Calculated with PBE+D3 in CP2K, the volume per atom and minimum optical phonon frequency of 14 crystals of two elements are summarized in the following table. From the formula alone, the mean atomic mass is fixed, so it is not a computed result.

```
crystal	structure	mean atomic mass (u)	volume per atom (Å³)	min. optical phonon at Γ (cm⁻¹)
Bi4P	I4/mmm	173.38	28.1	27
HgTe	P6_3mc	164.09	35.8	13
Bi2S3	R-3m	102.83	26.1	43
In2Se3	R-3m	93.31	25.8	-66
SnSe2	CdI2 type	92.22	26.9	120
SiSb2	Pa-3	90.54	25.2	57
As2Se3	R-3m	77.35	23.5	65
Sn6C5	C2/m	70.21	15.8	67
Ba2O3	I4_1md	64.53	19.6	43
BaSi2	CdI2 type	64.50	25.0	137
Li3Bi	Fm-3m	57.45	18.1	173
SnO2	rutile	50.24	12.6	87
BaAl4	I4/mmm	49.05	23.2	76
SiC	R-3m	20.05	11.0	204
```

At 204 cm⁻¹, the minimum optical phonon frequency of SiC is the highest in the table. That of In2Se3, -66 cm⁻¹, is the lowest. Crystals with a higher mean atomic mass tend to have a lower minimum optical phonon frequency. One departure from this trend involves SnSe2 and Ba2O3: although the mean atomic mass of SnSe2 is higher (92.22 u versus 64.53 u), its minimum optical phonon frequency, 120 cm⁻¹, is higher than that of Ba2O3, 43 cm⁻¹. Averaged over the 3 crystals that contain silicon, the minimum optical phonon frequency is 133 cm⁻¹. The remaining ones average 59 cm⁻¹. In the phonon frequencies listed in the table, negative values denote imaginary frequencies, which indicate that the structure is not stable in this form.